**Point defects in crystals that contain indium, calculated change in volume per atom and distance to the site's neighbours**

Values of change in volume per atom and distance to the site's neighbours for 14 point defects in crystals that contain indium follow. They were calculated with PBEsol in Quantum ESPRESSO.

| crystal | crystal structure | defect | change in volume (%) | mean distance to neighbours (Å) |
|---|---|---|---|---|
| In2B2AsP3 | Pm | 25% Cd | -2.331 | 2.4654 |
| InBi | P4/nmm | 25% Ge | -2.272 | 3.4384 |
| In2S3 | R-3c | Ge-doped, cell of 30 atoms | -0.635 | 2.5447 |
| GaIn5Sb6 | Pm | 20% Sn | 1.961 | 2.8896 |
| AlInCu2O4 | P2/m | Cl-doped, cell of 32 atoms | 3.092 | 2.5583 |
| InP | zinc blende | Re-doped, cell of 32 atoms | -1.666 | 2.2861 |
| AlGaIn2N4 | I-4 | Si-doped, cell of 32 atoms | -0.739 | 1.7846 |
| InGaZnO4 | R3m | Ge-doped, cell of 28 atoms | 1.163 | 1.8796 |
| Ga2In4Sb3P3 | Pmm2 | 25% Cd | -1.637 | 2.7736 |
| TaNbIn2N4 | P-6m2 | 6.25% C | 0.508 | 2.2375 |
| InF3 | R-3c | Pb-doped, −1.5% biaxial strain in the (0001) plane, cell of 32 atoms | 1.567 | 2.2225 |
| KIn9Co2 | P6/mmm | Ni-doped, cell of 24 atoms | 0.479 | 2.7281 |
| Sc3AlInN5 | I4mm | 20% C | 2.459 | 2.3044 |
| ScInN2 | R-3m | 25% C | 2.327 | 2.3701 |

At 3.092 %, the change in volume per atom of Cl-doped AlInCu2O4 is the largest change in volume per atom in the table. At -2.331 %, that of In2B2AsP3 with 25% Cd is the smallest change in volume per atom. Distance to the site's neighbours and change in volume per atom show no clear relation in this table. Although Ge-doped In2S3 and Cl-doped AlInCu2O4 have almost equal distance to the site's neighbours (2.5447 Å, 2.5583 Å), the change in volume per atom is -0.635 % for Ge-doped In2S3 and 3.092 % for Cl-doped AlInCu2O4. For the 3 crystals that contain phosphorus, the change in volume per atom averages -1.878 %. The remaining crystals average 0.901 %.